Densities of states near the Fermi level of crystals that contain hafnium

For 7 crystals that contain hafnium, the densities of states near the Fermi level were calculated with PBEsol in SIESTA and are given in the table. Structure relaxation had been done separately with PBE. The mean atomic mass is not a result of the calculations but follows from the formula.

```
crystal           DOS within 0.2 eV of the Fermi level (states/eV per atom)  mean atomic mass (u)
HfTi2C3 (I4/mmm)                                                      0.145                  51.7
HfAl3 (I4/mmm)                                                        0.293                  64.9
HfNb2N3 (P-3m1)                                                       0.420                  67.7
ZrHf2MoC4 (C2/m)                                                      0.355                  74.0
Zr3Hf3N4 (C2/m)                                                       0.423                  86.5
Hf4MoN5 (R-3m)                                                        0.406                  88.0
Hf4CdPd (C2/m)                                                        0.519                 155.5
```

The density of states near the Fermi level ranges from 0.145 states/eV per atom for HfTi2C3 to 0.519 states/eV per atom for Hf4CdPd. As a tendency, the mean atomic mass increases with the density of states near the Fermi level. An exception appears when HfNb2N3 is compared with ZrHf2MoC4. With a density of states near the Fermi level of 0.420 states/eV per atom against 0.355 states/eV per atom, HfNb2N3 has the higher density of states near the Fermi level, while its mean atomic mass (67.7 u) is lower than that of ZrHf2MoC4 (74.0 u).